Crystals that contain lanthanum: volume per atom and shear modulus

For 8 crystals that contain lanthanum, the table reports the volume per atom and shear modulus, computed at the MACE-MPA-0 level in MACE 0.3.16.

| crystal | structure | volume per atom (Å³) | shear modulus (GPa) |
|---|---|---|---|
| KLaRu2Se6 | P4/mmm | 23.73 | 11.2 |
| La8SnPb5 | I-4 | 34.43 | 22.0 |
| LaYCu2Te2O2 | P4mm | 19.75 | 26.6 |
| La3In4I | I4/mcm | 30.21 | 27.5 |
| LaYAu2O4 | P-3m1 | 18.30 | 27.8 |
| La2AlBiO6 | R-3 | 14.02 | 36.6 |
| LaTaGe2O6 | C2/m | 15.09 | 37.5 |
| La2AlFeO6 | C2/m | 11.87 | 68.9 |

A higher shear modulus goes, for most of the crystals, with a smaller volume per atom. The tendency does not hold for La8SnPb5 and KLaRu2Se6. Although the shear modulus of La8SnPb5 is higher (22.0 GPa compared with 11.2 GPa), its volume per atom, 34.43 Å³, is larger than that of KLaRu2Se6, 23.73 Å³. Of the crystals listed, La2AlFeO6 has the highest shear modulus (68.9 GPa) and KLaRu2Se6 the lowest (11.2 GPa).